# Calculated density, formation energy and volume per atom of crystals that contain nitrogen

The density, formation energy and volume per atom of 16 crystals that contain nitrogen are listed below. They were computed with VASP, using r2SCAN. The mean atomic mass is not a result of the calculations. It follows from the formula.

```
crystal	mean atomic mass (u)	density (g/cm³)	formation energy (eV/atom)	volume per atom (Å³)
Ta2WN3 (P3)	98.0	14.446	-0.96	11.260
Hf4CN3 (R-3m)	96.0	13.588	-1.82	11.732
Hf3Nb2C2N3 (Imm2)	78.7	11.368	-1.41	11.500
WMo3N4 (C2/m)	66.0	10.891	-0.46	10.057
Mn3PtN (P-4m2)	74.8	9.900	-0.69	12.543
HfNb7C2N6 (Pmm2)	58.6	8.853	-1.14	10.983
TiMoN (I-4m2)	52.6	7.322	-0.92	11.930
Ti3NbMoN5 (I4mm)	40.2	6.736	-1.46	9.921
Ti2MoN3 (Immm)	39.0	6.665	-1.42	9.704
Sc2AlIn3N6 (C2/m)	45.4	6.525	-0.87	11.566
CaMoN2 (P6_3/mmc)	41.0	6.028	-1.11	11.298
YAlIn2N4 (I-4)	50.2	5.667	-0.85	14.709
YScGaN3 (C2/m)	40.9	5.636	-1.38	12.060
Y3Al4N7 (C2/m)	33.8	4.913	-1.51	11.411
ScAl3In2N6 (P3m1)	36.6	4.754	-1.05	12.794
Sc2BN3 (P6_3mc)	23.8	3.312	-1.15	11.929
```

As a tendency, the density is higher in crystals whose mean atomic mass is higher. This does not hold for every pair. The tendency fails for YAlIn2N4 and Ti3NbMoN5. Of the two, YAlIn2N4 has the higher mean atomic mass, with 50.2 u against 40.2 u. But the density of YAlIn2N4 is lower: 5.667 g/cm³ against 6.736 g/cm³. YAlIn2N4 has the heavier atoms, yet it is the less dense of the two. The reason is the volume per atom, 14.709 Å³ for YAlIn2N4 and 9.921 Å³ for Ti3NbMoN5. The extra room more than makes up for the extra mass.